The following table gathers calculated bulk modulus, Debye temperature and Young's modulus for 12 crystals of space group P-43m that contain sulfur. The calculations were performed in GPAW 26.7.0 at the PBE level.

```json
[
  {"crystal": "Li3SbS4", "bulk modulus (GPa)": 9.78, "elastic Debye temperature (K)": 188.8, "Young's modulus (GPa)": 14.8},
  {"crystal": "Li3NbS4", "bulk modulus (GPa)": 11.62, "elastic Debye temperature (K)": 211.8, "Young's modulus (GPa)": 16.9},
  {"crystal": "NbAg3S4", "bulk modulus (GPa)": 23.62, "elastic Debye temperature (K)": 190.3, "Young's modulus (GPa)": 31.3},
  {"crystal": "Hg4Te3S", "bulk modulus (GPa)": 37.73, "elastic Debye temperature (K)": 131.2, "Young's modulus (GPa)": 32.4},
  {"crystal": "Na3Li4AgS4", "bulk modulus (GPa)": 37.65, "elastic Debye temperature (K)": 297.1, "Young's modulus (GPa)": 36.3},
  {"crystal": "Hg4TeS3", "bulk modulus (GPa)": 45.52, "elastic Debye temperature (K)": 149.3, "Young's modulus (GPa)": 37.3},
  {"crystal": "Cd4Te3S", "bulk modulus (GPa)": 37.63, "elastic Debye temperature (K)": 169.7, "Young's modulus (GPa)": 38.3},
  {"crystal": "Cd4TeS3", "bulk modulus (GPa)": 46.47, "elastic Debye temperature (K)": 200.0, "Young's modulus (GPa)": 44.0},
  {"crystal": "NaLi4Ag3S4", "bulk modulus (GPa)": 47.15, "elastic Debye temperature (K)": 270.4, "Young's modulus (GPa)": 46.0},
  {"crystal": "NbCu3S4", "bulk modulus (GPa)": 38.60, "elastic Debye temperature (K)": 295.2, "Young's modulus (GPa)": 61.0},
  {"crystal": "Zn4S3O", "bulk modulus (GPa)": 80.49, "elastic Debye temperature (K)": 357.5, "Young's modulus (GPa)": 89.7},
  {"crystal": "Zn4SO3", "bulk modulus (GPa)": 109.28, "elastic Debye temperature (K)": 379.5, "Young's modulus (GPa)": 101.8}
]
```

The bulk modulus ranges from 9.78 GPa for Li3SbS4 to 109.28 GPa for Zn4SO3. On the whole, crystals with a higher Young's modulus also have a higher bulk modulus, though the tendency is not without exceptions. Compare Cd4Te3S with Hg4Te3S: the Young's modulus is higher for Cd4Te3S (38.3 GPa, against 32.4 GPa), whereas the bulk modulus is lower (37.63 GPa, against 37.73 GPa). A mean bulk modulus of 26.55 GPa is found for the 4 crystals that contain lithium, and one of 52.42 GPa for the remaining crystals.